Films that contain nickel: net spin moment per atom, mean nearest-neighbour distance, surface energy and density of states near the Fermi level

We calculated net spin moment per atom, mean nearest-neighbour distance, surface energy and density of states near the Fermi level for 12 films that contain nickel. All values come from PBEsol calculations carried out in Quantum ESPRESSO.

```
crystal,crystal structure,film,net moment per atom (μB),mean nearest-neighbour distance (Å),surface energy (J/m²),DOS within 0.2 eV of the Fermi level (states/eV per atom)
CoNi(001),Pmmn,12.8 Å,1.252,2.387,3.5,1.200
FeNiB(010),Ima2,5.0 Å,0.852,2.001,3.2,0.849
Mn2FeNi(110),P4mm,3.5 Å,2.748,2.408,3.0,0.892
FeCo2NiB2(110),Fmm2,5.4 Å,0.804,2.023,2.8,0.791
Ni5Pt(100),C2/m,6.1 Å,0.660,2.479,2.5,1.835
Mn2NiSi(100),I-4m2,3.6 Å,1.971,2.345,2.5,1.211
FeNi2(001),P2/m,6.0 Å,1.412,2.438,2.5,1.017
NiPt(110),P4/mmm,9.5 Å,0.573,2.564,2.5,1.547
MnFe2Ni9(0001),P-3m1,18.2 Å,1.210,2.449,2.4,0.829
CoNi2(0001),P-3m1,6.0 Å,1.067,2.419,2.2,1.400
NiAu(001),C2/m,4.3 Å,0.283,2.505,1.6,1.514
CaCoNiP2(100),I-4m2,5.7 Å,0.000,2.312,1.5,0.709
```

The largest mean nearest-neighbour distance in the table belongs to NiPt(110) (2.564 Å), the smallest to FeNiB(010) (2.001 Å). In most pairs of crystals, the one with the higher density of states near the Fermi level also has the larger mean nearest-neighbour distance. A departure from this pattern is seen for Mn2NiSi(100) and MnFe2Ni9(0001). Their densities of states near the Fermi level are 1.211 states/eV per atom and 0.829 states/eV per atom, so Mn2NiSi(100) has the higher density of states near the Fermi level, but the mean nearest-neighbour distances are 2.345 Å and 2.449 Å, so the mean nearest-neighbour distance of Mn2NiSi(100) is smaller.